Crystals of space group R-3m, calculated density and volume per atom

Below are the density and volume per atom of 10 crystals of space group R-3m. The values come from vdW-DF3-opt2 calculations done in Quantum ESPRESSO, not from measurement. The column with the mean atomic mass needs no calculation, since the formula fixes it.

```
crystal    density (g/cm³)  mean atomic mass (u)  volume per atom (Å³)
Bi2Sb2O3               8.2                   101                20.577
CoPtO2                11.5                    72                10.295
Ca2AuBrO2              5.5                    65                19.613
Ti3Mo2                 7.0                    67                15.899
Bi2Sb2Se3              7.2                   128                29.479
MgGa2Se4               4.7                    69                24.331
Bi4Te3                 8.3                   174                34.661
Si7Ge                  2.5                    34                22.226
Bi4Se3                 8.4                   153                30.466
Bi2Sb2S3               6.6                   108                27.254
```

As a rule, the volume per atom tends to be larger where the mean atomic mass is higher. Against the tendency, the volume per atom of CoPtO2 is smaller than that of Si7Ge (10.295 Å³ against 22.226 Å³), even though CoPtO2 has the higher mean atomic mass (72 u against 34 u).

Down one group (Bi2Sb2O3 20.577 Å³, Bi2Sb2S3 27.254 Å³, Bi2Sb2Se3 29.479 Å³), the volume per atom increases without exception. Bi4Te3 has the largest volume per atom in the table, 34.661 Å³, and CoPtO2 the smallest, 10.295 Å³. For the 5 entries that contain bismuth, the volume per atom averages 28.487 Å³. The remaining entries average 18.473 Å³.